**Results for point defects in crystals that contain caesium: maximum atomic spin moment and maximum gap near the Fermi level**

For 9 point defects in crystals that contain caesium, the maximum atomic spin moment and maximum gap near the Fermi level were calculated with HSE06 using VASP, and the results are gathered in the following table. The geometries were not relaxed anew here, but taken from an earlier relaxation with PBEsol.

```
crystal	crystal structure	defect	max. spin moment of an atom (μB)	max. gap near the Fermi level (eV)
Cs6BrCl5	Cmmm	10% Se	0.515	3.47
CsBr	CsCl type	Se-doped, cell of 32 atoms	0.509	3.27
CsInO2	P6_3/mmc	In vacancy, cell of 31 atoms	0.445	2.13
Cs2O	R-3m	Li interstitial, cell of 37 atoms	0.014	1.46
CsCSN	Pnma	B-doped, cell of 32 atoms	0.449	3.72
CsKHCl	P4mm	Se-doped, cell of 32 atoms	0.463	3.97
Cs2InAgBr6	Fm-3m	8.33% Se	0.443	0.99
Cs2LiIrC6N6	Fm-3m	Cs vacancy, cell of 31 atoms	0.266	6.66
Cs4ZnCl6	Im-3m	S-doped, cell of 33 atoms	0.515	2.51
```

The maximum atomic spin moment offers little guidance as to the maximum gap near the Fermi level here, since the two show no clear connection across the table.